### Crystals of space group P6_3/mmc, elastic constant C44, elastic constant C11 and shear modulus

This table lists the elastic constant C44, elastic constant C11 and shear modulus of 10 crystals of space group P6_3/mmc, which I calculated with PBEsol in the unnamed plane-wave code.

| crystal | C44 (GPa) | C11 (GPa) | shear modulus (GPa) |
|---|---|---|---|
| CdWN2 | 27 | 476 | 75.9 |
| TaB2 | 263 | 584 | 243.8 |
| V2AlN | 153 | 357 | 137.9 |
| ThCd3 | 28 | 98 | 19.6 |
| V2SnC | 99 | 232 | 82.4 |
| Rb3W2Cl9 | 6 | 24 | 7.5 |
| LiTaF3 | 4 | 53 | 9.8 |
| LiLaSi | 48 | 122 | 42.6 |
| YNbN2 | 178 | 458 | 169.8 |
| Nb3AlC2 | 162 | 409 | 146.3 |

On the whole, a higher shear modulus goes with a higher elastic constant C44 in this table. Against this tendency, the elastic constant C44 of CdWN2 (27 GPa) is lower than that of ThCd3 (28 GPa), although CdWN2 has a higher shear modulus (75.9 GPa against 19.6 GPa). I find the highest shear modulus for TaB2 (243.8 GPa) and the lowest shear modulus for Rb3W2Cl9 (7.5 GPa).